Shear modulus and bulk modulus in a set of crystals of space group C2 that contain nitrogen

The table covers 12 crystals of space group C2 that contain nitrogen. Its columns give the shear modulus and bulk modulus, computed with PET-MAD-S 1.6 in UPET.

| crystal | shear modulus (GPa) | bulk modulus (GPa) |
|---|---|---|
| In4AgAu3I4N4 | 15.4 | 57.30 |
| Y4N3F3 | 34.2 | 102.64 |
| Ge3Sn3N8 | 69.3 | 141.09 |
| HfSi3Pb2N8 | 72.1 | 149.12 |
| Mg3ZnSi2Sn2N8 | 87.1 | 155.20 |
| SiGe3Sn2N8 | 89.2 | 184.92 |
| MgZn3Si2Sn2N8 | 90.0 | 165.90 |
| Ti6WMoC2N2 | 108.1 | 199.85 |
| Ta2Nb2P3N | 129.0 | 203.59 |
| Sc6GaInN8 | 132.3 | 197.69 |
| YScAl3GaN6 | 151.3 | 218.08 |
| TaNbN2 | 171.9 | 270.18 |

The highest shear modulus belongs to TaNbN2, with 171.9 GPa. The lowest shear modulus belongs to In4AgAu3I4N4, with 15.4 GPa. Here bulk modulus and shear modulus mostly rise together. A higher bulk modulus usually comes with a higher shear modulus. Compare SiGe3Sn2N8 and MgZn3Si2Sn2N8. SiGe3Sn2N8 has the higher bulk modulus, 184.92 GPa against 165.90 GPa. But its shear modulus, 89.2 GPa, is lower than the 90.0 GPa of MgZn3Si2Sn2N8.